Table of minimum optical phonon frequency, mean nearest-neighbour distance and band gap for crystals of space group P6_3/mmc that contain nitrogen

Each row gives one of 10 crystals of space group P6_3/mmc that contain nitrogen, with the minimum optical phonon frequency, mean nearest-neighbour distance and band gap calculated with PBE in VASP 6.6.1.

| crystal | min. optical phonon at Γ (cm⁻¹) | mean nearest-neighbour distance (Å) | band gap (eV) |
|---|---|---|---|
| ScN | 226.4 | 2.154 | 0.436 |
| TiMoN2 | 126.0 | 2.156 | 0.000 |
| TaMoN2 | 108.1 | 2.205 | 0.000 |
| NbMoN2 | 135.3 | 2.182 | 0.000 |
| SrCuN | 96.0 | 2.399 | 0.000 |
| WN2 | 120.9 | 1.639 | 1.225 |
| Ba3BiN | 25.0 | 2.952 | 0.647 |
| WMoN2 | 75.9 | 2.179 | 0.000 |
| GaN | −353.6 | 1.919 | 1.151 |
| AlN | 201.6 | 1.912 | 3.223 |

Crystals with a larger band gap tend to have a smaller mean nearest-neighbour distance, though not in every case. One exception is Ba3BiN. It has a larger band gap than TiMoN2, 0.647 eV against 0.000 eV, but a larger mean nearest-neighbour distance, 2.952 Å against 2.156 Å. Calculations with PBE usually give band gaps smaller than the measured ones. Negative entries in the phonon table stand for imaginary frequencies. An imaginary frequency indicates that the structure, as given, is not stable.